The table lists band gaps for 8 crystals that contain oxygen, calculated with vdW-DF-cx in SIESTA. All calculations used structures relaxed earlier with r2SCAN. The mean atomic mass column comes from the formula alone.

```
crystal            mean atomic mass (u)  band gap (eV)
ZrHf4Ti3O4 (Cm)                    84.4           0.00
NaZr2AlO6 (Pmm2)                   32.8           2.34
KLaTi2O6 (I-42m)                   37.0           1.92
Sr2VO4 (I4/mmm)                    41.5           0.00
KLaHf2O6 (I-42m)                   63.1           3.97
KLaZr2O6 (I-42m)                   45.6           3.58
LaYTi2O6 (P4/mmm)                  42.0           0.00
Sc2FeRuO6 (R3)                     34.3           0.00
```

Here the band gap says little about the mean atomic mass. Mean band gap: 3.16 eV for the 3 crystals that contain potassium, 0.47 eV for the rest.

Calculations of this kind cannot tell whether each crystal can be made, and some of them exist only on paper.